**Minimum direct gap and formation energy computed for crystals that contain cadmium**

The following table gives calculated values of minimum direct gap and formation energy for 13 crystals that contain cadmium. All calculations used PBEsol and were run in VASP 6.6.1.

```
crystal             minimum direct gap (eV)  formation energy (eV/atom)
ZnCd2WN4 (Pc)                           1.6                     −0.1362
CaCdSn2P4 (I-4)                         0.8                     −0.2354
CdPbSe2 (P3m1)                          1.5                     −0.3973
Cd5Te4Se (I-4m2)                        0.5                     −0.4075
Cd2Pb3Te2S3 (R3m)                       0.8                     −0.4242
Zn2CdHg3S6 (P3m1)                       0.2                     −0.4252
MgZn3Cd3Se7 (R3m)                       0.8                     −0.6757
CdZnS2 (I-42d)                          1.4                     −0.7118
MgCd5SeS5 (P3m1)                        0.9                     −0.7368
Mg2Zn3Cd3O8 (P3m1)                      0.3                     −1.5818
Ga2CdO4 (Cc)                            1.0                     −1.6165
CaZn2CdO4 (P3m1)                        0.8                     −1.6634
La2TiCdO6 (Fm-3m)                       2.3                     −2.7453
```

Reading down the formation energy column, the highest value is that of ZnCd2WN4, −0.1362 eV/atom, and the lowest value is that of La2TiCdO6, −2.7453 eV/atom. Knowing the formation energy of a crystal in this table says little about its minimum direct gap. The 4 crystals that contain oxygen have a mean formation energy of −1.9018 eV/atom. The others have a mean of −0.4611 eV/atom.